**Degree of spin polarisation near the Fermi level, density of states near the Fermi level and net spin moment per atom of crystals of two elements**

We calculated the degree of spin polarisation near the Fermi level, density of states near the Fermi level and net spin moment per atom of 17 crystals of two elements. The method was LDA. The calculations ran in FLEUR MaX-R8.1. Structure relaxation was done separately, with r2SCAN. The column with the mean atomic mass needs no calculation. The formula determines it.

```
crystal    structure  degree of spin polarisation (%)  DOS within 0.2 eV of the Fermi level (states/eV per atom)  net moment per atom (μB)  mean atomic mass (u)
GaFe       CsCl type                             72.2                                                       1.28                     0.348                    63
Co7Ni2         P-31m                             68.4                                                       1.09                     1.365                    59
Co2Ni             Cm                             67.4                                                       0.98                     1.274                    59
FeCo       CsCl type                             65.0                                                       0.95                     2.210                    57
MnTe     zinc blende                             62.7                                                       0.73                     2.440                    91
V2O3            R-3c                             54.7                                                       0.66                     0.446                    30
VO2           rutile                             51.4                                                       0.66                     0.300                    28
CoCu4           R-3m                             45.2                                                       0.63                     0.286                    63
FeCo3     Cu3Au type                             41.0                                                       1.33                     1.732                    58
CoMo       CsCl type                             35.9                                                       2.05                     0.759                    77
Fe3Pt     Cu3Au type                             35.4                                                       1.31                     2.023                    91
Fe3As          Pm-3n                             34.6                                                       0.74                     1.686                    61
CoW        CsCl type                             33.3                                                       2.02                     0.586                   121
Fe7Ni2         P-31m                             21.8                                                       1.34                     2.018                    56
Fe3As     Cu3Au type                             21.6                                                       1.36                     1.774                    61
Fe3As       P6_3/mmc                             16.3                                                       0.98                     1.736                    61
Fe2B          I4/mcm                              9.1                                                       0.93                     1.072                    41
```

There is no clear link between the density of states near the Fermi level and the net spin moment per atom in this set. The net spin moment per atom ranges from 0.286 μB for CoCu4 to 2.440 μB for MnTe.